# Calculated density and volume per atom for crystals that contain arsenic

Listed here are 15 crystals that contain arsenic together with their density and volume per atom, which were obtained from PBEsol calculations in VASP 6.6.1. Mean atomic masses were obtained from the formulas and are not outputs of the calculations.

| crystal | structure | mean atomic mass (u) | density (g/cm³) | volume per atom (Å³) |
|---|---|---|---|---|
| Li6NbAsO8 | P2 | 21.1 | 3.946 | 8.9 |
| B3AsPN | Cm | 25.4 | 4.090 | 10.3 |
| TaNb2AsO10 | P-4 | 43.0 | 5.410 | 13.2 |
| Cu3As | P6_3/mmc | 66.4 | 8.181 | 13.5 |
| KAsO2 | Pbcm | 36.5 | 3.384 | 17.9 |
| Al2In3AsP2N2 | Pm | 56.3 | 4.838 | 19.3 |
| BaPd2As2 | Fmmm | 100.0 | 8.058 | 20.6 |
| Ga8As5P3 | Amm2 | 64.1 | 4.914 | 21.7 |
| AlGa7As8 | P3m1 | 69.7 | 5.090 | 22.7 |
| Al2Ga3InAs6 | P31m | 69.0 | 4.851 | 23.6 |
| Cd6As3P | R-3m | 93.0 | 6.206 | 24.9 |
| K4BiAsCl12 | R-3m | 48.1 | 2.874 | 27.8 |
| GaIn4SbAs4 | I-4m2 | 95.0 | 5.579 | 28.3 |
| SrCaAsBr | P4/mmm | 70.6 | 4.124 | 28.4 |
| Y2AsBr3 | P4/mmm | 82.1 | 4.603 | 29.6 |

Crystals with a higher mean atomic mass tend to have a larger volume per atom as well. This does not hold for BaPd2As2 compared with K4BiAsCl12. With a higher mean atomic mass, 100.0 u versus 48.1 u, BaPd2As2 nonetheless has a smaller volume per atom, 20.6 Å³ versus 27.8 Å³.